Band gap, formation energy and effective hole mass for crystals that contain selenium

The table below lists the band gap, formation energy and effective hole mass of 12 crystals that contain selenium. All values were calculated with PBEsol in VASP.

| crystal | structure | band gap (eV) | formation energy (eV/atom) | hole mass (mₑ) |
|---|---|---|---|---|
| Ta2Te2Se9 | Fdd2 | 0.4 | -0.24 | 0.79 |
| Cd4Te3Se | P3m1 | 0.3 | -0.41 | 0.13 |
| Zn5CdSe4S2 | R3 | 1.2 | -0.67 | 0.29 |
| NaInSe2 | I-42d | 1.4 | -0.77 | 0.47 |
| Zn2Pb3Se2S3 | R3m | 0.7 | -0.43 | 0.65 |
| Zn2Pb3Se2S3 | Cm | 1.0 | -0.51 | 0.66 |
| Ga4Te2SeS | Cm | 0.3 | -0.31 | 0.24 |
| Ca3PbSe4 | Pm-3m | 1.0 | -1.66 | 0.10 |
| Li2AlGaTeSe3 | P1 | 2.1 | -0.88 | 0.46 |
| ScAl2InSe6 | R3 | 1.3 | -0.91 | 0.78 |
| GaAsP2Se6 | P2_1 | 0.4 | -0.07 | 0.66 |
| Cd5SeS4 | Cm | 0.8 | -0.60 | 0.25 |

For this set of crystals, there is no clear link between the effective hole mass and the formation energy. We can split the table into two groups: 3 crystals that contain cadmium, with a mean effective hole mass of 0.22 mₑ, and the rest, with a mean of 0.53 mₑ. Ta2Te2Se9 and ScAl2InSe6 are close in effective hole mass, 0.79 mₑ against 0.78 mₑ, yet they differ clearly in formation energy, -0.24 eV/atom against -0.91 eV/atom. One thing to know about PBEsol: its band gaps are usually too small compared with measurements. Keep in mind that calculations like these don't tell us whether all of these crystals can actually be made. Some of them exist only on paper.